Listed in this table are 6 films with (001) faces that contain sulfur, together with their work function, maximum atomic spin moment and surface energy. All values were calculated with PBEsol using VASP.

```
crystal	crystal structure	film	work function (eV)	max. spin moment of an atom (μB)	surface energy (J/m²)
Cr3S4(001)	C2/m	10.4 Å	5.0	3.023	1.553
Mn2ZnS3(001)	Immm	21.4 Å	4.3	4.090	0.755
SmS(001)	rock salt	5.7 Å	2.5	5.540	0.646
EuS(001)	rock salt	8.6 Å	2.5	6.585	0.595
MnS2(001)	Fd-3m	9.3 Å	5.6	2.676	0.592
GaMo4S8(001)	F-43m	4.8 Å	4.8	0.091	0.573
```

The maximum atomic spin moment ranges from 0.091 μB for GaMo4S8(001) to 6.585 μB for EuS(001). The work function generally decreases as the maximum atomic spin moment increases. Where the maximum atomic spin moment is larger, the work function is for the most part smaller. An exception is found in Cr3S4(001) and GaMo4S8(001). The maximum atomic spin moment of Cr3S4(001) is larger (3.023 μB against 0.091 μB), but its work function, at 5.0 eV, is larger than that of GaMo4S8(001), at 4.8 eV.